## Crystals of two elements, calculated density and mean nearest-neighbour distance

Below are density and mean nearest-neighbour distance for 9 crystals of two elements. These are calculated values, obtained with PBE in VASP. Unlike the other columns, the mean atomic mass follows directly from the formula.

| crystal | density (g/cm³) | mean nearest-neighbour distance (Å) | mean atomic mass (u) |
|---|---|---|---|
| SrRh2 (cubic Laves) | 8.35 | 2.90 | 97.8 |
| LaGa2 (P6/mmm) | 6.39 | 2.78 | 92.8 |
| Ni2Cu3 (P4/mmm) | 8.92 | 2.52 | 61.6 |
| NaC (Immm) | 1.61 | 1.93 | 17.5 |
| AgRh (P4/mmm) | 11.00 | 2.73 | 105.4 |
| InPd (P3m1) | 9.16 | 2.72 | 110.6 |
| NiSb (zinc blende) | 6.45 | 2.47 | 90.2 |
| MgCu2 (I4/mmm) | 5.83 | 2.59 | 50.5 |
| PbS (P6_3/mmc) | 6.02 | 2.90 | 119.6 |

Crystals with a larger mean nearest-neighbour distance mostly have a higher mean atomic mass as well. The tendency does not hold for SrRh2 and InPd. Here SrRh2 has the larger mean nearest-neighbour distance, 2.90 Å against 2.72 Å, but a lower mean atomic mass, 97.8 u against 110.6 u.